**A comparison of formation energy and minimum optical phonon frequency among crystals that contain manganese**

For each of 10 crystals that contain manganese, we calculated the formation energy and minimum optical phonon frequency with SevenNet-l3i5, using SevenNet 0.13.0.

| crystal | structure | formation energy (eV/atom) | min. optical phonon at Γ (cm⁻¹) |
|---|---|---|---|
| MnCdFePb | P4mm | 0.483 | 65.6 |
| MnCoTe2 | Pmma | -0.025 | -81.6 |
| MnCrSb2 | Pnnm | -0.027 | 40.4 |
| NbMnFe4 | P-6m2 | -0.075 | 55.5 |
| MnNi2 | I4/mmm | -0.090 | 179.3 |
| Mn2Ni4HgGe | R-3m | -0.091 | 70.9 |
| MnWB8 | P2/m | -0.193 | 130.2 |
| MnCrB8 | P2/m | -0.291 | 207.6 |
| TiMnGa2 | Cmmm | -0.369 | 94.0 |
| MnCr4FeB4 | P4/m | -0.482 | 174.9 |

The highest minimum optical phonon frequency in the table, 207.6 cm⁻¹, is found for MnCrB8. At the other end, MnCoTe2 has the lowest minimum optical phonon frequency, -81.6 cm⁻¹. In this set, a higher minimum optical phonon frequency generally comes with a lower formation energy, although the relation is not strict. MnNi2 goes against the trend when set beside TiMnGa2. Its minimum optical phonon frequency is higher, 179.3 cm⁻¹ against 94.0 cm⁻¹, while its formation energy is higher, -0.090 eV/atom against -0.369 eV/atom. For the other crystals the mean minimum optical phonon frequency is 60.6 cm⁻¹, whereas the 3 crystals that contain boron average 170.9 cm⁻¹.

Some frequencies in the table are listed as negative. By convention, these are imaginary frequencies, and they show that the structure, as given, is not stable.